Listed below are 9 crystals that contain germanium together with their mean nearest-neighbour distance and density of states near the Fermi level, as calculated with PBEsol in VASP 6.6.1.

\begin{tabular}{lrrr}
\hline
crystal & structure & mean nearest-neighbour distance (Å) & DOS within 0.2 eV of the Fermi level (states/eV per atom) \\
\hline
Ru2GeO & P-6m2 & 2.35 & 1.04 \\
GeSn4C & Cm & 2.29 & 0.15 \\
W2MoSi5Ge & I4mm & 2.60 & 0.10 \\
PdPt3Ge4 & Pm & 2.49 & 0.26 \\
NbPdGe & P4/nmm & 2.58 & 0.67 \\
SiGePb2 & C222 & 2.87 & 0.48 \\
GeSn3 & C2/m & 2.80 & 0.45 \\
PdRu3Ge4 & Pm & 2.47 & 0.47 \\
PdIr5SiGe2 & Amm2 & 2.43 & 0.93 \\
\hline
\end{tabular}

No clear connection between the mean nearest-neighbour distance and the density of states near the Fermi level emerges from these data. It is instructive to look at W2MoSi5Ge and NbPdGe. Their mean nearest-neighbour distance hardly differs (2.60 Å, 2.58 Å), but the density of states near the Fermi level of W2MoSi5Ge is 0.10 states/eV per atom and that of NbPdGe is 0.67 states/eV per atom. In this set, no crystal exceeds SiGePb2 in mean nearest-neighbour distance (2.87 Å), and none falls below GeSn4C (2.29 Å).